Ionisation energy and minimum direct gap in films that contain tin

This entry collects ionisation energy and minimum direct gap for 8 films that contain tin. None of the values is measured: I calculated all of them in VASP with r2SCAN. The structures used here had been relaxed beforehand with PBEsol, not with the method of the calculations themselves.

| crystal | crystal structure | film | ionisation energy (eV) | minimum direct gap (eV) |
|---|---|---|---|---|
| Ge3Sn(001) | C2/m | 14.3 Å, H-capped | 4.2 | 0.2 |
| ZnSnBi2(11-20) | R3m | 4.6 Å | 4.5 | 0.8 |
| GeSnTeS(11-20) | R3m | 8.3 Å | 4.8 | 0.9 |
| SnSeS(110) | I4_1md | 7.9 Å | 6.0 | 1.0 |
| Si3Ge2Sn(100) | Imm2 | 8.0 Å, H-capped | 4.6 | 1.1 |
| Ca2ZrSnS6(010) | P2_1/c | 3.5 Å | 5.6 | 1.4 |
| Cs2SnBrCl5(100) | I4mm | 14.8 Å | 7.3 | 2.8 |
| SnSiO4(010) | Pc | 5.3 Å | 8.7 | 3.4 |

- The highest ionisation energy in the table belongs to SnSiO4(010) (8.7 eV), the lowest to Ge3Sn(001) (4.2 eV).
- On the whole, the ionisation energy is higher where the minimum direct gap is larger.
- Compare Si3Ge2Sn(100) and GeSnTeS(11-20). Although the minimum direct gap of Si3Ge2Sn(100) (1.1 eV) is larger than that of GeSnTeS(11-20) (0.9 eV), the ionisation energy of Si3Ge2Sn(100) (4.6 eV) is lower than that of GeSnTeS(11-20) (4.8 eV).
- I compared the 3 crystals that contain germanium with the remainder. Their mean ionisation energy is 4.5 eV, that of the others 6.4 eV.